Elastic constant C12, effective hole mass and band gap of crystals of space group R3m

I calculated the elastic constant C12, effective hole mass and band gap of 7 crystals of space group R3m with PBEsol, using Quantum ESPRESSO, and collected the results in the following table.

| crystal | C12 (GPa) | hole mass (mₑ) | band gap (eV) |
|---|---|---|---|
| Zn2CdHgS4 | 49.07 | 0.28 | 0.56 |
| ScAl2GaN4 | 129.76 | 0.70 | 1.32 |
| YAsO3 | 98.55 | 2.28 | 4.17 |
| Zn3BeSeS3 | 53.13 | 0.38 | 1.83 |
| Tl3SbSe3 | 13.95 | 0.30 | 0.81 |
| HfSiGe4N8 | 153.95 | 0.79 | 1.91 |
| ZnAlAsSe | 45.46 | 0.23 | 1.32 |

HfSiGe4N8 had the highest elastic constant C12 of all the crystals, 153.95 GPa, whereas the elastic constant C12 of Tl3SbSe3 was the lowest, 13.95 GPa. I found that a higher elastic constant C12 usually went together with a larger effective hole mass. The trend was broken by Zn2CdHgS4 and Tl3SbSe3: although the elastic constant C12 of Zn2CdHgS4 (49.07 GPa) was higher than that of Tl3SbSe3 (13.95 GPa), its effective hole mass (0.28 mₑ) was smaller than that of Tl3SbSe3 (0.30 mₑ). For the 3 crystals that contain selenium, the mean elastic constant C12 came to 37.51 GPa, compared with 107.83 GPa for all the others.

Whether each of these crystals can be made was not shown by these calculations, and a few of them exist only on paper.